# Computed change in volume per atom and distance to the site's neighbours for point defects in crystals that contain arsenic

For 6 point defects in crystals that contain arsenic, the table gives the change in volume per atom and distance to the site's neighbours obtained from GFN1-xTB calculations in tblite.

<table>
<tr><th>crystal</th><th>crystal structure</th><th>defect</th><th>change in volume (%)</th><th>mean distance to neighbours (Å)</th></tr>
<tr><td>AlGa2As2P</td><td>Cm</td><td>25% Cd, −1% biaxial strain in the (001) plane</td><td>2.10</td><td>2.715</td></tr>
<tr><td>Al2AsP</td><td>Cm</td><td>5.56% Cd</td><td>1.74</td><td>2.693</td></tr>
<tr><td>B3AsP2</td><td>Imm2</td><td>Sn-doped, cell of 30 atoms</td><td>1.30</td><td>2.180</td></tr>
<tr><td>Ga6SbAs5</td><td>R3</td><td>Ge-doped, cell of 24 atoms</td><td>0.64</td><td>2.634</td></tr>
<tr><td>GaInAsP</td><td>R3m</td><td>Al-doped, cell of 28 atoms</td><td>-0.63</td><td>2.384</td></tr>
<tr><td>Ga3As2P</td><td>Cm</td><td>N-doped, cell of 36 atoms</td><td>-2.77</td><td>2.190</td></tr>
</table>

The change in volume per atom ranges from -2.77 % for N-doped Ga3As2P to 2.10 % for AlGa2As2P with 25% Cd. In general, a larger distance to the site's neighbours goes with a larger change in volume per atom in this table. The tendency does not hold for Al-doped GaInAsP and Sn-doped B3AsP2. Of the two, Al-doped GaInAsP has the larger distance to the site's neighbours (2.384 Å against 2.180 Å), while its change in volume per atom is smaller: -0.63 % against 1.30 %. Although the distance to the site's neighbours of Sn-doped B3AsP2 (2.180 Å) is close to that of N-doped Ga3As2P (2.190 Å), the changes in volume per atom are clearly apart, 1.30 % and -2.77 %.